**Defect formation energy, maximum shift of a host atom and density of states near the Fermi level for point defects in crystals that contain tantalum: calculated values**

We computed defect formation energy, maximum shift of a host atom and density of states near the Fermi level with PBEsol in the unnamed code for 7 point defects in crystals that contain tantalum, and the table gives the results.

```
crystal     crystal structure                                      defect  defect formation energy (eV)  max. shift of a host atom (Å)  DOS within 0.4 eV of the Fermi level (states/eV per atom)
HfTaC2                   R-3m         Ta-on-Hf antisite, cell of 28 atoms                           0.8                          0.033                                                      0.272
TaMo                     Cmmm                Mo vacancy, cell of 31 atoms                           3.7                          0.062                                                      0.786
ZrTa2C3                 P-3m1                Ta vacancy, cell of 23 atoms                           6.1                          0.068                                                      0.264
TaWMo                    I4mm                 W vacancy, cell of 26 atoms                           4.1                          0.078                                                      0.616
TaNbVN3                   P-6                 V vacancy, cell of 35 atoms                           4.6                          0.079                                                      0.250
Hf2Ta3NbC6                 Pm  Hf vacancy (site 2 of 2), cell of 23 atoms                           6.6                          0.082                                                      0.262
Ba2NaTa3O9              P-3m1            B interstitial, cell of 31 atoms                           4.0                          1.286                                                      0.191
```

For the density of states near the Fermi level, the extremes are the Mo vacancy in TaMo (0.786 states/eV per atom) and the B interstitial in Ba2NaTa3O9 (0.191 states/eV per atom). The maximum shift of a host atom and the density of states near the Fermi level tend to move in opposite directions: where the maximum shift of a host atom is larger, the density of states near the Fermi level is mostly lower. The tendency does not hold for the Mo vacancy in TaMo and the Ta-on-Hf antisite in HfTaC2. The maximum shift of a host atom is 0.062 Å for the Mo vacancy in TaMo and 0.033 Å for the Ta-on-Hf antisite in HfTaC2, while the density of states near the Fermi level is 0.786 states/eV per atom and 0.272 states/eV per atom respectively, so the density of states near the Fermi level of the Mo vacancy in TaMo is higher.

All defects here are neutral. Their energies refer to atoms exchanged with the pure elements.